Density and volume per atom for a set of crystals that contain germanium

The table below lists the density and volume per atom of 7 crystals that contain germanium, calculated with PBEsol in VASP. You do not need a calculation for the mean atomic mass: it is determined by the formula alone.

```
crystal    structure  density (g/cm³)  volume per atom (Å³)  mean atomic mass (u)
TiVGe         I4/mmm            6.477                14.651                 57.15
AuIrGe2       Pmn2_1           13.349                16.620                133.61
Ag2AuGe        F-43m           11.808                17.063                121.34
Si14GeSn          R3            3.230                18.780                 36.53
Si8Ge7C        F-43m            3.942                19.618                 46.57
InGeBiTe4      I-4m2            6.965                30.884                129.55
GeSnTe3S          P1            5.285                31.742                101.03
```

If you compare the mean atomic mass and the density column, you will see that a higher mean atomic mass mostly goes with a higher density. Not every pair fits. Take InGeBiTe4 (mean atomic mass 129.55 u, density 6.965 g/cm³) and Ag2AuGe (mean atomic mass 121.34 u, density 11.808 g/cm³): InGeBiTe4 has the higher mean atomic mass, yet its density is lower. InGeBiTe4 is less dense than Ag2AuGe although its atoms are heavier. The reason is that they take up more room, 30.884 Å³ per atom against 17.063 Å³, and density is the mean atomic mass divided by the volume per atom. Of all crystals in the table, AuIrGe2 has the highest density (13.349 g/cm³), and Si14GeSn has the lowest density (3.230 g/cm³).